# The formation energy, band gap and mean nearest-neighbour distance of crystals that contain lanthanum

We look at 17 crystals that contain lanthanum in this table. The columns hold the formation energy, band gap and mean nearest-neighbour distance. Every value was calculated with the unnamed code using HSE06. A word of caution. These calculations do not show whether a crystal can be made. Some of the crystals here exist only on paper.

```json
[
  {"crystal": "LaAlGe (P-6m2)", "formation energy (eV/atom)": -0.8193, "band gap (eV)": 0.0, "mean nearest-neighbour distance (Å)": 2.7564},
  {"crystal": "La3Sb2S (P-3m1)", "formation energy (eV/atom)": -1.7728, "band gap (eV)": 0.0, "mean nearest-neighbour distance (Å)": 3.1292},
  {"crystal": "LaGa3Pt (I4mm)", "formation energy (eV/atom)": -0.9631, "band gap (eV)": 0.0, "mean nearest-neighbour distance (Å)": 2.6329},
  {"crystal": "La2YO2 (I4/mmm)", "formation energy (eV/atom)": -2.1840, "band gap (eV)": 0.0, "mean nearest-neighbour distance (Å)": 2.6970},
  {"crystal": "LaZnAl (P-6m2)", "formation energy (eV/atom)": -0.4720, "band gap (eV)": 0.0, "mean nearest-neighbour distance (Å)": 2.8838},
  {"crystal": "LaAlGa (P-6m2)", "formation energy (eV/atom)": -0.7148, "band gap (eV)": 0.0, "mean nearest-neighbour distance (Å)": 2.8037},
  {"crystal": "LaZnAuBi2 (P3m1)", "formation energy (eV/atom)": -0.5518, "band gap (eV)": 0.0, "mean nearest-neighbour distance (Å)": 2.8521},
  {"crystal": "La3ScO (Pm-3m)", "formation energy (eV/atom)": -1.1547, "band gap (eV)": 0.0, "mean nearest-neighbour distance (Å)": 2.7771},
  {"crystal": "La2MoO2 (I4/mmm)", "formation energy (eV/atom)": -1.7563, "band gap (eV)": 0.0, "mean nearest-neighbour distance (Å)": 2.6456},
  {"crystal": "La3MgO (Pm-3m)", "formation energy (eV/atom)": -1.2393, "band gap (eV)": 0.0, "mean nearest-neighbour distance (Å)": 2.7760},
  {"crystal": "La2TaN3O (Immm)", "formation energy (eV/atom)": -1.8637, "band gap (eV)": 1.3, "mean nearest-neighbour distance (Å)": 2.1401},
  {"crystal": "LaZnPO (P4/nmm)", "formation energy (eV/atom)": -2.0109, "band gap (eV)": 1.5, "mean nearest-neighbour distance (Å)": 2.4247},
  {"crystal": "LaBiO4 (C2/c)", "formation energy (eV/atom)": -1.9722, "band gap (eV)": 2.7, "mean nearest-neighbour distance (Å)": 2.0977},
  {"crystal": "LaLuSe3 (Pnma)", "formation energy (eV/atom)": -2.1827, "band gap (eV)": 2.7, "mean nearest-neighbour distance (Å)": 2.8118},
  {"crystal": "La2GaAg3O6 (C2/m)", "formation energy (eV/atom)": -1.8388, "band gap (eV)": 3.2, "mean nearest-neighbour distance (Å)": 2.1067},
  {"crystal": "La2MnZnO6 (R-3)", "formation energy (eV/atom)": -2.6614, "band gap (eV)": 3.4, "mean nearest-neighbour distance (Å)": 2.0098},
  {"crystal": "LaLuO3 (Pnma)", "formation energy (eV/atom)": -3.6066, "band gap (eV)": 6.4, "mean nearest-neighbour distance (Å)": 2.2416}
]
```

For LaZnAl the formation energy is −0.4720 eV/atom. No crystal in the table goes above that. For LaLuO3 it is −3.6066 eV/atom, and none goes below. The band gap and the formation energy tend to move in opposite directions in this table. A crystal with a larger band gap will most often have a lower formation energy. A few may break the pattern. Not every pair follows the trend. For La2GaAg3O6 the band gap is 3.2 eV and the formation energy is −1.8388 eV/atom. For La2YO2 they are 0.0 eV and −2.1840 eV/atom. So La2GaAg3O6 has the larger band gap, but its formation energy is higher. Look at the 3 crystals that contain aluminium. On average their formation energy is −0.6687 eV/atom. For all the others it is −1.8399 eV/atom.